# Lattice parameter a and lattice parameter b for a set of crystals of space group P-1 that contain nitrogen

The table lists lattice parameter a and lattice parameter b for 10 crystals of space group P-1 that contain nitrogen, calculated with PBEsol in VASP.

\begin{tabular}{lrr}
\hline
crystal & a (Å) & b (Å) \\
\hline
La2C2BrN4Cl & 5.339 & 7.60 \\
Hf2NbVN4 & 5.347 & 6.20 \\
Sc3Al2InN6 & 5.359 & 6.90 \\
Hf2N2O & 5.434 & 5.75 \\
Sr2CrN3 & 5.666 & 5.92 \\
Sc6Al3Ga2InN12 & 6.118 & 6.21 \\
Zr7N4O8 & 6.132 & 6.19 \\
Sc6Al3GaIn2N12 & 6.168 & 6.26 \\
Sc6Al4GaInN12 & 6.179 & 6.83 \\
LaBN2 & 6.551 & 6.83 \\
\hline
\end{tabular}

Of all entries, LaBN2 reaches the largest lattice parameter a, 6.551 Å, while La2C2BrN4Cl has the smallest lattice parameter a, 5.339 Å. No consistent trend links lattice parameter b and lattice parameter a in these data.

Whether each of these crystals can actually be made is not settled by such calculations, and some are purely hypothetical.